The following table holds the maximum gap near the Fermi level and maximum atomic spin moment of 11 point defects in crystals that contain zinc. The values come from calculations in GPAW 26.7.0 with r2SCAN.

| crystal | crystal structure | defect | max. gap near the Fermi level (eV) | max. spin moment of an atom (μB) |
|---|---|---|---|---|
| Mg3ZnO4 | Cmmm | Zn vacancy, cell of 31 atoms | 4.3 | 0.149 |
| ZnN2O6 | Pa-3 | Si-doped, cell of 36 atoms | 3.4 | 0.116 |
| MgZnO2 | Pmc2_1 | Mg vacancy, cell of 31 atoms | 2.5 | 0.250 |
| ZnH8Br2N4 | C2/m | Si-doped, cell of 30 atoms | 2.2 | 0.227 |
| Mg2Zn3O5 | Cm | Zn vacancy (site 2 of 3), cell of 29 atoms | 2.2 | 0.216 |
| Mg3ZnGe2O8 | R-3m | Sb-doped, cell of 28 atoms | 1.4 | 0.159 |
| MgZn2CdO4 | Amm2 | Mn-doped, cell of 32 atoms | 0.6 | 4.298 |
| MgZn3O4 | P3m1 | 16.7% Ag | 0.5 | 0.389 |
| ZnO | wurtzite | Rh-doped, cell of 36 atoms | 0.4 | 2.159 |
| Zn2Ni3O8 | P6_3mc | Ni-on-Zn antisite (6-fold site), cell of 26 atoms | 0.3 | 1.485 |
| TiZn2O4 | P4_322 | Au-doped, cell of 28 atoms | 0.3 | 0.499 |

As a tendency, the crystals with the larger maximum gaps near the Fermi level have the smaller maximum atomic spin moments. Compared with Sb-doped Mg3ZnGe2O8, the Mg vacancy in MgZnO2 has a larger maximum gap near the Fermi level (2.5 eV against 1.4 eV) but a maximum atomic spin moment that is larger (0.250 μB against 0.159 μB). This pair runs against the tendency.